Listed below are 8 crystals that contain zirconium with their volume per atom and maximum zone-centre phonon frequency without LO shift. All values were calculated with PBE in VASP.

| crystal | volume per atom (Å³) | max. phonon at Γ, no LO shift (cm⁻¹) |
|---|---|---|
| Mg4ZrSiO8 (C2/m) | 11.030 | 704.40 |
| Y2ZrCdO6 (P2_1/c) | 14.140 | 685.36 |
| Zr2HfS6 (P-3m1) | 20.327 | 269.90 |
| ZrGe2SnO6 (P4/mmm) | 13.712 | 819.30 |
| Zr2HfTiS8 (I-42m) | 20.513 | 387.14 |
| Zr3Te2S (R32) | 22.240 | 246.82 |
| Zr2HfAl (Heusler) | 20.871 | 243.16 |
| ZrIn2S2N2 (P-6m2) | 18.205 | 581.97 |

A tendency can be seen for the maximum zone-centre phonon frequency without LO shift to be lower where the volume per atom is larger. This does not hold for ZrGe2SnO6 and Mg4ZrSiO8. The volume per atom of ZrGe2SnO6 is larger (13.712 Å³ against 11.030 Å³), but its maximum zone-centre phonon frequency without LO shift is higher, at 819.30 cm⁻¹ against 704.40 cm⁻¹. The volume per atom ranges from 11.030 Å³ for Mg4ZrSiO8 to 22.240 Å³ for Zr3Te2S. Averaged over the 3 crystals that contain oxygen, the volume per atom comes to 12.961 Å³. The other crystals give a mean of 20.431 Å³.